Calculated outward shift of the neighbours, defect formation energy and maximum shift of a host atom for point defects in crystals that contain phosphorus

This table gives the outward shift of the neighbours, defect formation energy and maximum shift of a host atom of 8 point defects in crystals that contain phosphorus. The values are results of calculations with PET-OMat-S in UPET.

```
crystal     crystal structure                                                      defect  mean outward shift of neighbours (Å)  defect formation energy (eV)  max. shift of a host atom (Å)
ScP                 rock salt                                 P vacancy, cell of 31 atoms                                  0.09                          −0.3                          0.091
Al2In3As4P                R3m  P-on-As antisite (next to 1 Al and 3 In), cell of 30 atoms                                 −0.07                          −0.2                          0.078
AlInAsP                  Pmm2                          As-on-P antisite, cell of 32 atoms                                  0.07                           0.1                          0.078
In5Sb2AsP2                R3m         In vacancy (next to 1 P and 3 Sb), cell of 29 atoms                                 −0.54                           1.9                          0.646
AlCuGe2P4                 I-4                          P-on-Al antisite, cell of 32 atoms                                 −0.09                           2.4                          0.099
Al4GaP5                   I-4                  P vacancy (next to 4 Al), cell of 29 atoms                                 −0.10                           3.8                          0.103
Ga2AsP                  P-4m2                  Ga vacancy (next to 4 P), cell of 31 atoms                                 −0.10                           3.9                          0.105
GaAlP2                  P-4m2                                Al vacancy, cell of 31 atoms                                 −0.09                           5.0                          0.092
```

Of all entries, the P vacancy in ScP has the largest outward shift of the neighbours (0.09 Å). At the other end stands the In vacancy in In5Sb2AsP2, with −0.54 Å. The maximum shift of a host atom and the outward shift of the neighbours tend to move in opposite directions. Where the maximum shift of a host atom is larger, the outward shift of the neighbours is mostly smaller. Compare the P vacancy in ScP and the P-on-As antisite in Al2In3As4P. The maximum shift of a host atom of the P vacancy in ScP is larger, at 0.091 Å against 0.078 Å. Yet its outward shift of the neighbours is larger: 0.09 Å against −0.07 Å. Here the defects carry no charge. Their energies are referenced to the pure elements, with which atoms are exchanged.